**Computed change in volume per atom, substitution energy and distance to the site's neighbours across a set of selenium-doped crystals**

Listed here are 8 selenium-doped crystals together with their change in volume per atom, substitution energy and distance to the site's neighbours, which were obtained from MACE-MPA-0+D3(BJ) calculations in MACE.

```json
[
  {"crystal": "Cs3RbI2Br2", "crystal structure": "R-3m", "defect": "Se-doped, cell of 32 atoms", "change in volume (%)": -0.1, "substitution energy (eV)": 2.1, "mean distance to neighbours (Å)": 3.547},
  {"crystal": "Ba2BrClF2", "crystal structure": "P4mm", "defect": "Se-doped, cell of 24 atoms", "change in volume (%)": 1.3, "substitution energy (eV)": 2.8, "mean distance to neighbours (Å)": 3.411},
  {"crystal": "CdI2", "crystal structure": "P6_3mc", "defect": "Se-doped, cell of 24 atoms", "change in volume (%)": -0.6, "substitution energy (eV)": 1.3, "mean distance to neighbours (Å)": 2.697},
  {"crystal": "GaIn5As2N4", "crystal structure": "P31m", "defect": "Se-doped, cell of 36 atoms", "change in volume (%)": 0.3, "substitution energy (eV)": -0.4, "mean distance to neighbours (Å)": 2.635},
  {"crystal": "MgBr2", "crystal structure": "CdI2 type", "defect": "Se-doped, −0.5% biaxial strain in the (0001) plane, cell of 27 atoms", "change in volume (%)": 2.2, "substitution energy (eV)": 2.0, "mean distance to neighbours (Å)": 2.559},
  {"crystal": "MgCl2", "crystal structure": "CdI2 type", "defect": "Se-doped, +1% biaxial strain in the (0001) plane, cell of 54 atoms", "change in volume (%)": 2.1, "substitution energy (eV)": 2.8, "mean distance to neighbours (Å)": 2.558},
  {"crystal": "AlGa5As2N4", "crystal structure": "P3m1", "defect": "Se-doped, cell of 36 atoms", "change in volume (%)": 4.7, "substitution energy (eV)": 0.4, "mean distance to neighbours (Å)": 2.478},
  {"crystal": "Al3GaIn2N6", "crystal structure": "P3m1", "defect": "Se-doped, cell of 36 atoms", "change in volume (%)": 4.2, "substitution energy (eV)": 1.3, "mean distance to neighbours (Å)": 2.467}
]
```

The smallest distance to the site's neighbours is found for Se-doped Al3GaIn2N6 (2.467 Å), the largest distance to the site's neighbours for Se-doped Cs3RbI2Br2 (3.547 Å). Crystals with a larger distance to the site's neighbours tend to have a smaller change in volume per atom. Compared with Se-doped CdI2, Se-doped Cs3RbI2Br2 has a larger distance to the site's neighbours (3.547 Å vs. 2.697 Å) and still a larger change in volume per atom (-0.1 % vs. -0.6 %), contrary to the trend. The 3 crystals that contain bromine have a mean distance to the site's neighbours of 3.172 Å, compared with 2.567 Å for the rest.